The table below lists the degree of spin polarisation near the Fermi level and net spin moment per atom of 9 crystals of three elements, as they were calculated with PBEsol in VASP.

| crystal | structure | degree of spin polarisation (%) | net moment per atom (μB) |
|---|---|---|---|
| Fe3Co4Pt | Cmmm | 45.7 | 1.88 |
| VPbO4 | Cmmm | 37.1 | 0.13 |
| CdNiCl4 | I-4 | 100.0 | 0.33 |
| Zr2VC | P6_3/mmc | 42.9 | 0.28 |
| Hf3CrN4 | C2/m | 53.4 | 0.10 |
| GaCoRe2 | Heusler | 47.4 | 0.29 |
| Al2CoNi3 | P4mm | 34.8 | 0.10 |
| Cr2CoSe4 | C2/m | 29.3 | 0.98 |
| MnNi2P | Heusler | 5.5 | 0.96 |

In this table, knowing the degree of spin polarisation near the Fermi level of a crystal said little about its net spin moment per atom. The degree of spin polarisation near the Fermi level ranged from 5.5 % for MnNi2P to 100.0 % for CdNiCl4.